The table below summarises the volume per atom and density of states near the Fermi level of 16 crystals that contain hafnium. All values were obtained from LDA calculations performed in the unnamed code.

<table>
<tr><th>crystal</th><th>volume per atom (Å³)</th><th>DOS within 0.2 eV of the Fermi level (states/eV per atom)</th></tr>
<tr><td>Hf2Ta3N5 (Amm2)</td><td>10.8</td><td>0.444</td></tr>
<tr><td>HfWN2 (P-6m2)</td><td>10.6</td><td>0.181</td></tr>
<tr><td>HfAl3 (I4/mmm)</td><td>16.3</td><td>0.282</td></tr>
<tr><td>HfWCN (Pmn2_1)</td><td>10.8</td><td>0.644</td></tr>
<tr><td>Hf2Si3Sn2C3 (R3m)</td><td>15.7</td><td>0.320</td></tr>
<tr><td>Hf2CS2 (I4/mmm)</td><td>19.4</td><td>0.137</td></tr>
<tr><td>HfNi5 (F-43m)</td><td>11.5</td><td>1.058</td></tr>
<tr><td>HfWC2 (R-3m)</td><td>10.9</td><td>0.275</td></tr>
<tr><td>CaHfNi2C2 (P-4m2)</td><td>13.6</td><td>0.468</td></tr>
<tr><td>Hf2Ag (I4/mmm)</td><td>19.3</td><td>0.425</td></tr>
<tr><td>LiHf2 (I4/mmm)</td><td>19.5</td><td>0.565</td></tr>
<tr><td>Hf2CN (P4/mmm)</td><td>11.6</td><td>0.217</td></tr>
<tr><td>Zr3Hf3C2N2 (Pm)</td><td>14.1</td><td>0.607</td></tr>
<tr><td>Hf3Nb3C4 (P3m1)</td><td>13.6</td><td>0.568</td></tr>
<tr><td>Sr2HfNbO6 (P4/mmm)</td><td>13.1</td><td>0.214</td></tr>
<tr><td>HfSnPbC (Pmm2)</td><td>22.3</td><td>0.431</td></tr>
</table>

Within this set, the density of states near the Fermi level shows no evident dependence on the volume per atom. The synthesisability of all these crystals cannot be assessed from such calculations, and certain of them are known only as hypothetical structures.